**Volumes per atom for a set of crystals that contain gadolinium**

In this exercise we work with 6 crystals that contain gadolinium, whose volumes per atom were computed at the PBEsol level in VASP. Unlike the other columns, the mean atomic mass comes from the chemical formula, not from the calculations.

| crystal | structure | mean atomic mass (u) | volume per atom (Å³) |
|---|---|---|---|
| GdMg | CsCl type | 90.8 | 27.02 |
| GdCd | CsCl type | 134.8 | 25.64 |
| GdIn3 | Cu3Au type | 125.4 | 23.96 |
| GdO | zinc blende | 86.6 | 18.70 |
| GdCu3 | Cu3Au type | 87.0 | 16.37 |
| GdScO3 | Pnma | 50.0 | 12.24 |

Next, set mean atomic mass against volume per atom. On the whole, the crystals with a higher mean atomic mass are those with a larger volume per atom. Compare GdCd with GdMg. With 134.8 u against 90.8 u, GdCd has the higher mean atomic mass, and still its volume per atom is smaller: 25.64 Å³ against 27.02 Å³. At the top of the range stands GdMg, with a volume per atom of 27.02 Å³. At the bottom stands GdScO3, with 12.24 Å³.